Below you'll find change in volume per atom, substitution energy and distance to the site's neighbours for 10 gallium-doped crystals. These are calculated values (MACE-MPA-0, run in MACE 0.3.16).

| crystal | crystal structure | defect | change in volume (%) | substitution energy (eV) | mean distance to neighbours (Å) |
|---|---|---|---|---|---|
| MoN | P6_3/mmc | Ga-doped, cell of 32 atoms | 0.6 | 1.8 | 2.220 |
| ScAlN2 | P-3m1 | Ga-doped, cell of 48 atoms | 0.5 | 2.3 | 2.130 |
| Si3SnC4 | P-43m | Ga-doped, cell of 64 atoms | -0.8 | -1.7 | 2.023 |
| GeSn | R-3m | Ga-doped, cell of 28 atoms | -1.9 | -0.2 | 2.590 |
| Al2Ru | P4/mmm | Ga-doped, cell of 24 atoms | 0.1 | 0.3 | 2.778 |
| Fe7Co | Im-3m | Ga-doped, cell of 32 atoms | 0.3 | -0.4 | 2.531 |
| BeF2 | P3_121 | Ga-doped, cell of 27 atoms | 6.9 | 4.1 | 1.985 |
| Zn3Cd3Se2S4 | P3m1 | Ga-doped, cell of 36 atoms | -0.8 | 0.1 | 2.426 |
| In2CdO4 | spinel | Ga-doped, cell of 28 atoms | -2.2 | -0.7 | 1.969 |
| TaAlOs2 | Heusler | Ga-doped, cell of 32 atoms | 0.1 | 1.0 | 2.696 |

There is a general tendency for the substitution energy to be higher where the change in volume per atom is larger, with some exceptions. One exception is Ga-doped Fe7Co compared with Ga-doped Zn3Cd3Se2S4: the change in volume per atom of Ga-doped Fe7Co is larger (0.3 % against -0.8 %), but its substitution energy is lower, at -0.4 eV against 0.1 eV. Of all the crystals listed, Ga-doped BeF2 has the largest change in volume per atom and Ga-doped In2CdO4 the smallest change in volume per atom: 6.9 % and -2.2 %, respectively.

The defects are neutral, and their energies refer to atoms exchanged with the pure elements.